## Calculated maximum shift of a host atom and outward shift of the neighbours for point defects in crystals that contain arsenic

Calculations with GFN1-xTB in tblite provide the maximum shift of a host atom and outward shift of the neighbours of the 10 point defects in crystals that contain arsenic compiled below.

```json
[
  {"crystal": "In2AsP", "crystal structure": "Pmm2", "defect": "As vacancy, +1% biaxial strain in the (100) plane, cell of 31 atoms", "max. shift of a host atom (Å)": 0.6, "mean outward shift of neighbours (Å)": -0.48},
  {"crystal": "Ga4SbAs3", "crystal structure": "P-43m", "defect": "Ga vacancy, cell of 31 atoms", "max. shift of a host atom (Å)": 0.8, "mean outward shift of neighbours (Å)": -0.33},
  {"crystal": "Al5SbAs3P", "crystal structure": "Cm", "defect": "Al vacancy (next to 1 As, 2 P and 1 Sb), cell of 29 atoms", "max. shift of a host atom (Å)": 1.0, "mean outward shift of neighbours (Å)": -0.33},
  {"crystal": "In4As3P", "crystal structure": "Amm2", "defect": "As-on-In antisite (next to 2 As and 2 P), cell of 32 atoms", "max. shift of a host atom (Å)": 0.5, "mean outward shift of neighbours (Å)": -0.23},
  {"crystal": "Ga3AlAs4", "crystal structure": "P-4m2", "defect": "Ga vacancy (site 1 of 2), +1% biaxial strain in the (001) plane, cell of 31 atoms", "max. shift of a host atom (Å)": 0.2, "mean outward shift of neighbours (Å)": -0.18},
  {"crystal": "GaAlAs2", "crystal structure": "Cm", "defect": "Ga vacancy (site 2 of 3), cell of 23 atoms", "max. shift of a host atom (Å)": 0.2, "mean outward shift of neighbours (Å)": -0.14},
  {"crystal": "AlGa5As6", "crystal structure": "Cm", "defect": "Al-on-Ga antisite (site 3 of 5), cell of 24 atoms", "max. shift of a host atom (Å)": 0.1, "mean outward shift of neighbours (Å)": -0.06},
  {"crystal": "Al2AsP", "crystal structure": "R3m", "defect": "P-on-Al antisite (next to 1 As and 3 P), cell of 28 atoms", "max. shift of a host atom (Å)": 0.3, "mean outward shift of neighbours (Å)": 0.02},
  {"crystal": "Al2GaAsP2", "crystal structure": "Cm", "defect": "Ga-on-Al antisite (site 2 of 4), cell of 24 atoms", "max. shift of a host atom (Å)": 0.1, "mean outward shift of neighbours (Å)": 0.06},
  {"crystal": "Al5AsP4", "crystal structure": "Imm2", "defect": "P-on-Al antisite (next to 2 As and 2 P), cell of 30 atoms", "max. shift of a host atom (Å)": 0.4, "mean outward shift of neighbours (Å)": 0.09}
]
```

Averaged over the 7 crystals that contain aluminium, the maximum shift of a host atom is 0.3 Å. For the remaining crystals, the mean is 0.6 Å. In most cases, the outward shift of the neighbours is smaller where the maximum shift of a host atom is larger. Comparing the P-on-Al antisite in Al5AsP4 with the Al-on-Ga antisite in AlGa5As6 gives a counterexample. The maximum shift of a host atom of the P-on-Al antisite in Al5AsP4 (0.4 Å) exceeds that of the Al-on-Ga antisite in AlGa5As6 (0.1 Å), while the outward shift of the neighbours of the P-on-Al antisite in Al5AsP4 (0.09 Å) is larger than that of the Al-on-Ga antisite in AlGa5As6 (-0.06 Å).